**Calculated lattice parameter a, band gap and density for crystals of space group I222**

The table lists the lattice parameter a, band gap and density of 6 crystals of space group I222, calculated with PBE in VASP 6.6.1.

| crystal | a (Å) | band gap (eV) | density (g/cm³) |
|---|---|---|---|
| GaInTe2 | 7.0057 | 0.000 | 5.85 |
| Ba4MgZnAs4 | 6.6766 | 0.712 | 4.86 |
| Na4TaSbAs4 | 6.7804 | 1.273 | 3.96 |
| K3NbAg6P2S12 | 6.6551 | 1.160 | 3.74 |
| Na4NbSbAs4 | 6.7591 | 1.217 | 3.47 |
| Na4VSbAs4 | 6.5835 | 0.905 | 3.39 |

The density and the lattice parameter a mostly rise together across the table. Compared with Na4TaSbAs4, Ba4MgZnAs4 has the higher density (4.86 g/cm³ against 3.96 g/cm³) and still the smaller lattice parameter a (6.6766 Å against 6.7804 Å).

The largest lattice parameter a is found for GaInTe2 and the smallest for Na4VSbAs4, with 7.0057 Å and 6.5835 Å. In the series Na4VSbAs4 6.5835 Å, Na4NbSbAs4 6.7591 Å, Na4TaSbAs4 6.7804 Å, one element moves down its group and the lattice parameter a rises at each step.